### Results for films that contain copper: mean nearest-neighbour distance and density of states near the Fermi level

For 12 films that contain copper, the mean nearest-neighbour distance and density of states near the Fermi level were calculated with PBEsol using the unnamed plane-wave code, and the results are gathered in the following table.

```
crystal             crystal structure                     film  mean nearest-neighbour distance (Å)  DOS within 0.2 eV of the Fermi level (states/eV per atom)
Fe2Ni3Cu4(010)                      –  11 Å, Fe at the surface                                 2.46                                                      0.836
NiCu2(010)                          –  11 Å, Cu at the surface                                 2.46                                                      0.782
Al3Co3Cu3Ir(11-20)                  –   8 Å, Co at the surface                                 2.37                                                      0.735
AlCu(100)                           –   9 Å, Al at the surface                                 2.45                                                      0.354
CoCu2(110)                       C2/m                    7.1 Å                                 2.38                                                      0.945
YCuAuSi2(100)                       –   8 Å, Au at the surface                                 2.46                                                      0.465
In8Cu3Ag3Sn4(100)                   –  10 Å, Sn at the surface                                 2.73                                                      0.486
MnInCu4(10-10)                 P6_3mc                    8.4 Å                                 2.50                                                      0.435
La3InCu6Au2(110)                    –   7 Å, Au at the surface                                 2.73                                                      0.625
Th2Cu(101)                          –   9 Å, Cu at the surface                                 2.87                                                      1.359
CsCuBrCl2(100)                   Cmcm                    7.2 Å                                 2.62                                                      0.576
Al3Cu2(010)                         –   9 Å, Al at the surface                                 2.51                                                      0.364
```

The density of states near the Fermi level offers little guidance as to the mean nearest-neighbour distance here, since the two show no clear connection across the table. Within this set, Th2Cu(101) has the highest density of states near the Fermi level, at 1.359 states/eV per atom, whereas AlCu(100) has the lowest density of states near the Fermi level, at 0.354 states/eV per atom.